**Computed work function and density of states near the Fermi level across films that contain calcium**

We report the work function and density of states near the Fermi level of 8 films that contain calcium, calculated at the PBE+D4 level with CP2K 2026.2. The crystal structures were relaxed beforehand with PBEsol.

```json
[
  {"crystal": "Ca3Al5Cd2Si5(11-20)", "crystal structure": "–", "film": "10 Å, Cd at the surface", "work function (eV)": 4.749, "DOS within 0.2 eV of the Fermi level (states/eV per atom)": 0.464},
  {"crystal": "CaLaCd2(110)", "crystal structure": "Heusler", "film": "5.4 Å", "work function (eV)": 3.117, "DOS within 0.2 eV of the Fermi level (states/eV per atom)": 0.698},
  {"crystal": "Ca2GaSb(010)", "crystal structure": "Amm2", "film": "9.2 Å", "work function (eV)": 3.314, "DOS within 0.2 eV of the Fermi level (states/eV per atom)": 0.662},
  {"crystal": "Ba2Ca3Al5Si5(11-20)", "crystal structure": "–", "film": "10 Å, Ba at the surface", "work function (eV)": 3.197, "DOS within 0.2 eV of the Fermi level (states/eV per atom)": 0.451},
  {"crystal": "CaAlSi(11-20)", "crystal structure": "–", "film": "10 Å, Ca at the surface", "work function (eV)": 4.364, "DOS within 0.2 eV of the Fermi level (states/eV per atom)": 0.441},
  {"crystal": "CaSi2(11-20)", "crystal structure": "CdI2 type", "film": "3.9 Å", "work function (eV)": 4.273, "DOS within 0.2 eV of the Fermi level (states/eV per atom)": 0.345},
  {"crystal": "Sr2Ca3Al5Si5(11-20)", "crystal structure": "–", "film": "10 Å, Sr at the surface", "work function (eV)": 3.894, "DOS within 0.2 eV of the Fermi level (states/eV per atom)": 0.432},
  {"crystal": "CaN2(100)", "crystal structure": "I4/mmm", "film": "7.1 Å", "work function (eV)": 2.499, "DOS within 0.2 eV of the Fermi level (states/eV per atom)": 0.406}
]
```

In this table, the work function and the density of states near the Fermi level show no clear relation. Among these crystals, Ca3Al5Cd2Si5(11-20) has the largest work function (4.749 eV) and CaN2(100) the smallest (2.499 eV).